# Table of calculated lattice parameter a, density and formation energy for crystals with the spinel structure

Listed below are the lattice parameter a, density and formation energy of 7 crystals with the spinel structure, as calculated with LDA using CP2K.

```
crystal,a (Å),density (g/cm³),formation energy (eV/atom)
MgSc2S4,10.507,2.78,-1.9660
FeNi2Te4,10.482,7.88,-0.0219
Al2CdS4,10.187,3.70,-1.1349
FeNi2Se4,9.709,7.10,-0.2516
FeNi2S4,9.164,5.20,-0.6180
Mg2SnO4,8.504,5.00,-2.4342
Mg2SiO4,8.031,3.61,-2.9779
```

The density ranges from 2.78 g/cm³ for MgSc2S4 to 7.88 g/cm³ for FeNi2Te4. In general, a higher formation energy is accompanied by a higher density. An exception to this trend is MgSc2S4: its formation energy is higher than that of Mg2SnO4 (−1.9660 eV/atom vs −2.4342 eV/atom), yet its density is lower (2.78 g/cm³ vs 5.00 g/cm³). The mean density amounts to 6.73 g/cm³ for the 3 crystals that contain nickel and to 3.77 g/cm³ for all other crystals in the table. The density increases steadily in the series FeNi2S4 5.20 g/cm³, FeNi2Se4 7.10 g/cm³, FeNi2Te4 7.88 g/cm³, where a single element is replaced by successively heavier members of its group.